Computed minimum direct gap, electron affinity and ionisation energy of films that contain aluminium

Here you find 9 films that contain aluminium. For each of them, the minimum direct gap, electron affinity and ionisation energy were calculated with HSEsol in VASP 6.6.1, and the table shows the results. For the structure relaxation, PBE was used, which is not the method behind the values shown here.

| crystal | crystal structure | film | minimum direct gap (eV) | electron affinity (eV) | ionisation energy (eV) |
|---|---|---|---|---|---|
| AlIn2AsP2(11-20) | P3m1 | 6.2 Å | 1.34 | 4.543 | 5.81 |
| AlGa2Sb3(100) | Imm2 | 8.8 Å | 1.42 | 3.787 | 5.10 |
| Al3InSb2P2(010) | Cm | 10.6 Å | 1.59 | 4.214 | 5.63 |
| Al2InP2N(11-20) | P3m1 | 5.6 Å | 1.48 | 4.321 | 5.72 |
| Al2PN(11-20) | P3m1 | 7.0 Å | 2.33 | 3.511 | 5.84 |
| AlP(110) | zinc blende | 5.8 Å | 1.23 | 5.038 | 6.10 |
| AlGa2As3(100) | I-4m2 | 10.2 Å | 1.86 | 4.099 | 5.55 |
| AlAs(110) | zinc blende | 8.1 Å | 2.30 | 4.083 | 5.88 |
| AlN(10-10) | wurtzite | 13.6 Å | 3.96 | 2.698 | 6.56 |

In most cases, the crystals whose electron affinity is larger are those whose minimum direct gap is smaller. Al3InSb2P2(010) and AlGa2Sb3(100) go against this tendency. The electron affinity is 4.214 eV for Al3InSb2P2(010) and 3.787 eV for AlGa2Sb3(100), so it is larger for Al3InSb2P2(010), but the minimum direct gap of Al3InSb2P2(010) is larger: 1.59 eV compared with 1.42 eV. Of all crystals in the table, AlN(10-10) has the largest minimum direct gap (3.96 eV), and AlP(110) has the smallest minimum direct gap (1.23 eV). On average, the minimum direct gap is 2.59 eV for the 3 crystals that contain nitrogen. For the remaining crystals it is 1.62 eV.